Minimum direct gap and mean nearest-neighbour distance calculated for films with (11-20) faces

The following table summarizes the minimum direct gap and mean nearest-neighbour distance of 19 films with (11-20) faces, as calculated with the unnamed code at the PBEsol level.

```
crystal	crystal structure	film	minimum direct gap (eV)	mean nearest-neighbour distance (Å)
CdCN2(11-20)	R-3m	12.3 Å	2.2	1.49
Al2O3(11-20)	R3m	9.0 Å	3.5	1.80
SrTa2O6(11-20)	P-31m	5.3 Å	4.4	1.94
Mg2ZnO3(11-20)	P-3m1	6.0 Å	1.4	2.00
HfCdO3(11-20)	R3c	5.5 Å	2.1	2.02
Ga2AsN(11-20)	P3m1	7.2 Å	0.7	2.08
Mg2Zn2CdS5(11-20)	R3m	3.9 Å	2.6	2.30
Ga2AsP(11-20)	P3m1	3.9 Å	1.8	2.32
Zn2CdSe2S(11-20)	P3m1	8.1 Å	1.8	2.37
CaCu2S2(11-20)	P-3m1	15.4 Å	1.2	2.38
Al2SbP(11-20)	P3m1	6.1 Å	0.8	2.42
MgCdS2(11-20)	P3m1	6.1 Å	2.6	2.42
GaInSbAs(11-20)	P3m1	4.3 Å	1.5	2.50
InHgPSe(11-20)	R3m	6.3 Å	1.0	2.51
GaCdSbSe(11-20)	R3m	19.4 Å	0.7	2.54
Zn2Hg3Te4Se(11-20)	R3m	6.6 Å	1.1	2.62
GaHgSbTe(11-20)	R3m	11.1 Å	0.6	2.66
CsCd4As3(11-20)	R-3m	4.5 Å	1.1	2.72
K2ZnCdBi2(11-20)	P-6m2	4.8 Å	1.0	2.88
```

The largest mean nearest-neighbour distance in the table is found for K2ZnCdBi2(11-20) (2.88 Å), and the smallest for CdCN2(11-20) (1.49 Å). On the whole, crystals with a larger mean nearest-neighbour distance are found to have a smaller minimum direct gap. A deviation is observed for GaInSbAs(11-20) compared with Ga2AsN(11-20). Its mean nearest-neighbour distance is larger (2.50 Å against 2.08 Å), but its minimum direct gap (1.5 eV) is larger than that of Ga2AsN(11-20) (0.7 eV). An additional counterexample is provided by MgCdS2(11-20) relative to Mg2ZnO3(11-20). The larger mean nearest-neighbour distance is found for MgCdS2(11-20) (2.42 Å, as opposed to 2.00 Å), while the minimum direct gap of MgCdS2(11-20), at 2.6 eV, is larger than that of Mg2ZnO3(11-20) at 1.4 eV.